Calculations with PBE in Quantum ESPRESSO supplied the ionisation energy, surface energy and minimum direct gap shown here for 10 films with (100) faces.

| crystal | crystal structure | film | ionisation energy (eV) | surface energy (J/m²) | minimum direct gap (eV) |
|---|---|---|---|---|---|
| Mg4ZnS5(100) | C2/m | 21.2 Å | 5.023 | 1.076 | 1.36 |
| MgH2(100) | rutile | 13.5 Å | 6.108 | 0.544 | 3.68 |
| Zn5TeSe2S2(100) | I-4m2 | 8.1 Å | 5.266 | 0.295 | 1.49 |
| BaCdSbF(100) | P4/nmm | 9.3 Å | 3.168 | 0.458 | 0.79 |
| La4Se3N2(100) | Pnnm | 10.8 Å | 4.292 | 0.806 | 0.98 |
| In5Sb4As(100) | I-4m2 | 9.3 Å | 4.604 | 0.349 | 0.58 |
| ZrTiO4(100) | C2/m | 5.1 Å | 5.930 | 1.056 | 2.40 |
| Si3Pb2C5(100) | C2 | 7.5 Å | 3.695 | 1.224 | 0.48 |
| InAlN2(100) | Pna2_1 | 11.5 Å | 5.230 | 1.578 | 1.09 |
| Cu3I2Br(100) | Imm2 | 8.5 Å | 4.755 | 0.062 | 1.48 |

MgH2(100) has the largest minimum direct gap in the table, at 3.68 eV, and Si3Pb2C5(100) the smallest, at 0.48 eV. In general, a larger minimum direct gap goes with a higher ionisation energy in this table. Cu3I2Br(100) and InAlN2(100) run against this tendency: Cu3I2Br(100) has the larger minimum direct gap of the two (1.48 eV against 1.09 eV), yet its ionisation energy is lower (4.755 eV against 5.230 eV).